### Point defects in crystals that contain oxygen, calculated maximum gap near the Fermi level and maximum atomic spin moment

The table below holds maximum gap near the Fermi level and maximum atomic spin moment for 11 point defects in crystals that contain oxygen. All values were calculated with PBE0@PBE using GPAW. Before the runs, all structures had been relaxed with PBEsol.

```
crystal      crystal structure                                                               defect  max. gap near the Fermi level (eV)  max. spin moment of an atom (μB)
ZrHfO4                   P-4m2                                         Hf vacancy, cell of 23 atoms                                3.20                              0.41
MgSO4                     Pnma                                                              6.25% N                                4.35                              0.27
Al4CO4                  Cmc2_1                                            N-doped, cell of 36 atoms                                2.73                              0.22
SiO2                    P3_121                                            H-doped, cell of 27 atoms                                3.53                              0.28
LiTaGeO5                  C2/c                                         Ta vacancy, cell of 31 atoms                                2.71                              0.54
BaCaGa4O8                 Imm2                                         Ga vacancy, cell of 27 atoms                                2.74                              0.38
ZrO2                  I4_1/amd                                         Zr vacancy, cell of 29 atoms                                3.56                              0.38
YCd2BiBr2O4                 Pm                                                                25% S                                2.80                              0.29
LiTaO3                     R3c                                  Ta-on-Li antisite, cell of 40 atoms                                3.69                              0.68
SiGe2SnO8                   C2                                           Al-doped, cell of 24 atoms                                3.99                              0.17
HfO2                  I4_1/amd  Nb-doped, −0.5% biaxial strain in the (001) plane, cell of 30 atoms                                4.46                              0.65
```

Range of maximum atomic spin moment: from 0.17 μB for Al-doped SiGe2SnO8 to 0.68 μB for the Ta-on-Li antisite in LiTaO3. Checked maximum gap near the Fermi level against maximum atomic spin moment: no clear connection in these data. N-doped Al4CO4 and the Ta vacancy in LiTaGeO5: nearly equal maximum gap near the Fermi level (2.73 eV, 2.71 eV), clearly different maximum atomic spin moment (0.22 μB, 0.54 μB).